# Calculated shear modulus and elastic constant C33 for crystals that contain antimony

For 8 crystals that contain antimony, the shear modulus and elastic constant C33 given here come from PET-OMAD-S+D3(BJ) calculations run in UPET 0.3.1. Unlike the other columns, the mean atomic mass follows directly from the formula.

| crystal | mean atomic mass (u) | shear modulus (GPa) | C33 (GPa) |
|---|---|---|---|
| BiSbTeSe2 (R3m) | 123 | 23.4 | 63.44 |
| GaInSb2 (P3m1) | 107 | 21.6 | 95.85 |
| Ga4InSb5 (I-4m2) | 100 | 23.9 | 72.41 |
| In2SbP (P3m1) | 96 | 19.7 | 109.58 |
| AlGa4Sb5 (R3m) | 91 | 26.5 | 101.58 |
| Ca3Ag3Sb2As (P-62m) | 85 | 38.2 | 106.60 |
| Al4SbAs3 (R3m) | 57 | 32.5 | 128.93 |
| B5SbAs2P2 (I-4m2) | 39 | 106.5 | 255.97 |

The elastic constants C33 span 63.44 GPa (BiSbTeSe2) to 255.97 GPa (B5SbAs2P2). A higher elastic constant C33 generally goes with a lower mean atomic mass across these crystals. The tendency does not hold for GaInSb2 and Ga4InSb5. With a higher elastic constant C33 (95.85 GPa against 72.41 GPa), GaInSb2 still has a higher mean atomic mass (107 u against 100 u). Averaged over the 3 crystals that contain arsenic, the elastic constant C33 is 163.83 GPa, compared with 88.57 GPa for the rest.